## Point defects in crystals that contain sulfur: gap between filled and empty levels and maximum atomic spin moment

Below are gap between filled and empty levels and maximum atomic spin moment for 10 point defects in crystals that contain sulfur. These are calculated values, obtained with PBE0@PBE in GPAW. All structures had first been relaxed using PBE.

```json
[
  {"crystal": "Mo3Se2S4", "crystal structure": "–", "defect": "Cl-doped, sheet, cell of 27 atoms", "gap between filled and empty levels (eV)": 1.52, "max. spin moment of an atom (μB)": 0.6},
  {"crystal": "Ca2CdHgS4", "crystal structure": "P3m1", "defect": "As-doped, cell of 32 atoms", "gap between filled and empty levels (eV)": 1.64, "max. spin moment of an atom (μB)": 0.3},
  {"crystal": "W2MoSe3S3", "crystal structure": "–", "defect": "11.1% I, sheet", "gap between filled and empty levels (eV)": 1.65, "max. spin moment of an atom (μB)": 0.6},
  {"crystal": "BaSeS", "crystal structure": "Cc", "defect": "As-doped, cell of 24 atoms", "gap between filled and empty levels (eV)": 1.66, "max. spin moment of an atom (μB)": 0.2},
  {"crystal": "CsGaS2", "crystal structure": "C2/c", "defect": "Cs interstitial, cell of 33 atoms", "gap between filled and empty levels (eV)": 1.67, "max. spin moment of an atom (μB)": 0.2},
  {"crystal": "Rb2PtS2", "crystal structure": "Immm", "defect": "14.3% Au", "gap between filled and empty levels (eV)": 1.68, "max. spin moment of an atom (μB)": 0.3},
  {"crystal": "Na5AuSO2", "crystal structure": "P4/mmm", "defect": "Pb-doped, cell of 36 atoms", "gap between filled and empty levels (eV)": 1.74, "max. spin moment of an atom (μB)": 0.1},
  {"crystal": "MgZnSeS", "crystal structure": "Pmm2", "defect": "As-doped, cell of 32 atoms", "gap between filled and empty levels (eV)": 1.92, "max. spin moment of an atom (μB)": 0.2},
  {"crystal": "BaPbS2O8", "crystal structure": "Pmc2_1", "defect": "S vacancy (site 2 of 2), cell of 23 atoms", "gap between filled and empty levels (eV)": 2.28, "max. spin moment of an atom (μB)": 0.6},
  {"crystal": "S", "crystal structure": "P3_121", "defect": "Sb-doped, cell of 27 atoms", "gap between filled and empty levels (eV)": 2.33, "max. spin moment of an atom (μB)": 0.3}
]
```

No clear link between the gap between filled and empty levels and the maximum atomic spin moment is seen here. For Sb-doped S the gap between filled and empty levels is 2.33 eV, the largest value here. For Cl-doped Mo3Se2S4 it is 1.52 eV, the smallest value.